### Elastic constant C44, minimum optical phonon frequency and elastic constant C11 in crystals that contain fluorine, calculated values

Each row gives one of 12 crystals that contain fluorine, with the elastic constant C44, minimum optical phonon frequency and elastic constant C11 calculated with PET-MAD-S 1.6 in UPET 0.3.1.

| crystal | C44 (GPa) | min. optical phonon at Γ (cm⁻¹) | C11 (GPa) |
|---|---|---|---|
| Ba2Hf2P3F3 (P-6m2) | 7 | 17 | 18.4 |
| LiGaF4 (P-43m) | 33 | 139 | 64.9 |
| Ba2MgF6 (P-3m1) | 33 | -222 | 66.6 |
| K2Na3F5 (I4/mmm) | 17 | 61 | 68.6 |
| Li4CuAsF3 (P6/mmm) | 9 | 60 | 68.9 |
| MgPb2F6 (P-3m1) | 30 | -181 | 74.2 |
| BaNaGaF6 (P312) | 32 | 46 | 79.5 |
| ScZn2Te3F (P-6m2) | 9 | 42 | 100.0 |
| ZnCdPF (P-6m2) | 23 | 56 | 115.1 |
| Rb2NaBiF6 (P4/mmm) | 9 | -26 | 121.0 |
| Mg2MoP2F (P-6m2) | 19 | 85 | 131.8 |
| ZrHfN2F2 (P-4m2) | 37 | 83 | 319.0 |

In this table, the minimum optical phonon frequency and the elastic constant C11 show no clear relation.

Imaginary phonon frequencies are listed here as negative numbers. Where one occurs, the structure is not stable in the form considered. Some of these crystals exist only on paper, and calculations of this kind do not show which of them can be made.